Below you'll find the shear modulus, transverse speed of sound, formation energy and bulk modulus of 14 crystals that contain aluminium. Everything was calculated in VASP at the r2SCAN level.

| crystal | structure | shear modulus (GPa) | transverse speed of sound (km/s) | formation energy (eV/atom) | bulk modulus (GPa) |
|---|---|---|---|---|---|
| Mg2AlGa3O8 | R-3m | 91 | 4.34 | −2.632 | 190.97 |
| Al6As5N | P31m | 51 | 3.65 | −0.693 | 89.02 |
| AlAg | R-3m | 29 | 2.05 | −0.020 | 102.90 |
| AlGa2Ag3S6 | P31m | 26 | 2.28 | −0.610 | 79.87 |
| Al3GaAs2P2 | Pm | 50 | 3.77 | −0.628 | 82.70 |
| AlGaBiAs | I2_12_12_1 | 34 | 2.43 | −0.242 | 56.85 |
| AlIn2Sb3 | C222_1 | 26 | 2.22 | −0.246 | 47.50 |
| AlNi | Pmmn | 74 | 3.52 | −0.625 | 170.42 |
| Sc3AlO | Pm-3m | 69 | 4.42 | −1.587 | 109.06 |
| AlGa3Sb4 | Cm | 34 | 2.56 | −0.224 | 54.06 |
| AlIn2P3 | P3m1 | 39 | 3.11 | −0.469 | 74.16 |
| AlSb | wurtzite | 32 | 2.76 | −0.250 | 55.73 |
| Al3InP4 | P-43m | 47 | 3.91 | −0.642 | 85.10 |
| AlCd2AgS4 | I-42m | 19 | 2.08 | −0.860 | 64.86 |

AlAg has the highest formation energy here, −0.020 eV/atom. At the other end is Mg2AlGa3O8, with −2.632 eV/atom. Formation energy and transverse speed of sound mostly pull in opposite directions in this table. It doesn't hold for AlIn2P3 compared with AlCd2AgS4. Its formation energy is higher (−0.469 eV/atom against −0.860 eV/atom), yet its transverse speed of sound, at 3.11 km/s, is higher than that of AlCd2AgS4, at 2.08 km/s.